### How crystals of space group R3m compare in elastic constant C13, minimum optical phonon frequency, shear modulus and elastic constant C12

What follows are the calculated elastic constant C13, minimum optical phonon frequency, shear modulus and elastic constant C12 of 16 crystals of space group R3m. The method was PET-OMat-S, and the program was UPET.

```
crystal     C13 (GPa)  min. optical phonon at Γ (cm⁻¹)  shear modulus (GPa)  C12 (GPa)
ScAlGa2N4          84                              111               128.87      127.3
YSc2Al2N5          86                               98               118.41      127.1
CaMgFe4O8          85                              119                68.11      100.5
TaSi6C7            78                               64               130.25       94.4
Si6SnC7            58                               76               149.03       85.5
VGaGeC             84                               75                24.08       77.9
Cu5SeS4            69                               34                13.30       73.3
ZrHfNi2Sn2         77                              111                74.03       69.3
Al4AsP2N           48                               67                38.82       66.2
Zr2Co2BiSb         78                              111                74.70       61.9
In5B2As3P4         40                               28                13.33       60.0
Si9C               50                               85                59.06       52.2
CdCuS2             49                               52                14.55       48.8
MgAl4As4Se         31                               42                33.03       37.8
ZnCdSe2            30                               43                20.25       33.5
ZnInAsTe           22                               40                23.21       29.6
```

There is a clear tendency here. The elastic constant C13 is usually higher when the elastic constant C12 is higher. Si6SnC7 and Zr2Co2BiSb break the pattern. The elastic constant C12 of Si6SnC7, 85.5 GPa, is higher than the 61.9 GPa of Zr2Co2BiSb. Even so, its elastic constant C13 is lower: 58 GPa against 78 GPa. The tendency also breaks down for TaSi6C7 and VGaGeC. With 94.4 GPa, TaSi6C7 has a higher elastic constant C12 than VGaGeC, which has 77.9 GPa. Even so, the elastic constant C13 of TaSi6C7 is lower, at 78 GPa versus 84 GPa. Split the table in two. The 3 crystals that contain nitrogen average 106.9 GPa in elastic constant C12, and the remaining ones average 63.4 GPa.

Calculations like these cannot tell whether every one of these crystals can actually be made. Some of them exist only on paper.